We report the band gap, formation energy and effective hole mass of 6 crystals that contain aluminium, calculated at the PBEsol level with GPAW 26.7.0. The column for mean atomic mass is taken from the formula and is not a result of the calculations.

| crystal | structure | mean atomic mass (u) | band gap (eV) | formation energy (eV/atom) | hole mass (mₑ) |
|---|---|---|---|---|---|
| AlP | zinc blende | 29 | 1.452 | -0.5787 | 0.34 |
| Al2InP3 | I-4m2 | 44 | 1.456 | -0.4474 | 0.29 |
| AlIn3O6 | R3 | 47 | 1.730 | -1.9548 | 3.03 |
| Al6SbAs5 | Cm | 55 | 0.984 | -0.3598 | 0.28 |
| Al5Sb3AsP | Cm | 61 | 0.735 | -0.2450 | 0.32 |
| Zn2AlCuTe4 | Ama2 | 91 | 0.655 | -0.3371 | 0.21 |

On the whole, the data show an inverse tendency, with a smaller band gap mostly found alongside a higher formation energy. Al2InP3 and AlP run counter to this tendency. The formation energy of Al2InP3 (-0.4474 eV/atom) exceeds that of AlP (-0.5787 eV/atom), whereas the band gap of Al2InP3 (1.456 eV) is larger than that of AlP (1.452 eV). The band gap is largest for AlIn3O6, at 1.730 eV, and smallest for Zn2AlCuTe4, at 0.655 eV.